### Films with (001) faces that contain indium: mean nearest-neighbour distance and surface energy

The table below lists the mean nearest-neighbour distance and surface energy of 7 films with (001) faces that contain indium, calculated with PET-MAD-S 1.6 in UPET 0.3.1.

```
crystal         crystal structure    film  mean nearest-neighbour distance (Å)  surface energy (J/m²)
Sc2InN3(001)                 Immm  19.2 Å                                 2.20                   2.86
ScInN2(001)              I4_1/amd   4.5 Å                                 2.20                   1.11
InN(001)                rock salt   9.3 Å                                 2.31                   0.95
Ca3In2As4(001)               Pnnm   4.3 Å                                 2.69                   0.79
InAs(001)               rock salt  14.1 Å                                 2.79                   0.40
InCl(001)                    Cmcm  11.2 Å                                 2.82                   0.17
In(001)                       fcc  11.7 Å                                 3.32                   0.39
```

Of the crystals in the table, Sc2InN3(001) had the highest surface energy (2.86 J/m²) and InCl(001) the lowest surface energy (0.17 J/m²). As a tendency, a larger mean nearest-neighbour distance went with a lower surface energy in this table. An exception to this was found in In(001) compared with InCl(001): 3.32 Å against 2.82 Å for the mean nearest-neighbour distance, which is larger for In(001), but 0.39 J/m² against 0.17 J/m² for the surface energy, which is higher for In(001). The mean surface energy was 1.64 J/m² among the 3 crystals that contain nitrogen and 0.44 J/m² among the rest.